## Films that contain arsenic: ionisation energy and mean nearest-neighbour distance

What this table holds is the ionisation energy and mean nearest-neighbour distance of 9 films that contain arsenic. None of it is measured: every value comes from PBE calculations run in GPAW 26.7.0.

```
crystal          crystal structure                    film  ionisation energy (eV)  mean nearest-neighbour distance (Å)
In2SbAs(100)                Pmn2_1                   9.1 Å                    4.74                                 2.71
Al2GaSbAs2(100)              I-4m2                   8.4 Å                    4.91                                 2.51
B2SbAs(11-20)                 P3m1                   7.1 Å                    4.97                                 2.08
AlInAsP(11-20)                P3m1                   4.1 Å                    5.62                                 2.41
AlGaInAs3(010)                Imm2                   6.2 Å                    5.01                                 2.52
Ga2SbAs(11-20)                P3m1                   8.5 Å                    4.95                                 2.52
GaInSbAs(11-20)                R3m                   8.8 Å                    4.76                                 2.58
Ga3Sb2As(100)                 Imm2                   8.6 Å                    4.69                                 2.55
GaAs(110)                        –  8 Å, As at the surface                    4.88                                 2.47
```

Of all the crystals here, the ionisation energy is highest for AlInAsP(11-20) (5.62 eV) and lowest for Ga3Sb2As(100) (4.69 eV). If you sort by mean nearest-neighbour distance, the ionisation energies tend to drop as you go, so a larger mean nearest-neighbour distance mostly goes with a lower ionisation energy. An exception is AlGaInAs3(010): its mean nearest-neighbour distance is larger than that of GaAs(110) (2.52 Å against 2.47 Å), yet its ionisation energy is higher (5.01 eV against 4.88 eV).